Listed below are the volume per atom, density and band gap of 9 crystals that contain sulfur, as calculated in CP2K with LDA.

\begin{tabular}{lrrr}
\hline
crystal & volume per atom (Å³) & density (g/cm³) & band gap (eV) \\
\hline
Sn2Pb3Te3S2 (Imm2) & 28.5 & 7.6 & 0.000 \\
CdSn3Se2S2 (R-3m) & 23.5 & 6.1 & 0.000 \\
MgHg3SeS3 (Pm) & 25.0 & 6.7 & 0.000 \\
SnPb2S3 (Immm) & 24.0 & 7.3 & 0.000 \\
Hg2TeS (Cm) & 29.0 & 8.0 & 0.000 \\
Bi2Sb2Te2SeS3 (Pm) & 26.8 & 6.8 & 0.444 \\
ScTlS2 (P6\_3/mmc) & 21.5 & 6.1 & 0.627 \\
ZrPbS2F2 (P4mm) & 16.1 & 6.9 & 1.494 \\
Y6AlGaCd2S14 (P3) & 19.8 & 4.6 & 1.980 \\
\hline
\end{tabular}

Among these crystals, the volume per atom is largest for Hg2TeS (29.0 Å³) and smallest for ZrPbS2F2 (16.1 Å³). The band gap and the volume per atom tend to move in opposite directions: crystals with a larger band gap mostly show a smaller volume per atom. Compared with CdSn3Se2S2, Bi2Sb2Te2SeS3 has the larger band gap (0.444 eV against 0.000 eV) and nevertheless the larger volume per atom (26.8 Å³ against 23.5 Å³), contrary to the tendency. Among the 3 crystals that contain tellurium, the volume per atom averages 28.1 Å³, whereas the remaining crystals average 21.6 Å³.

The densities obtained here are likely to be slightly too high, since LDA usually gives volumes slightly smaller than measured.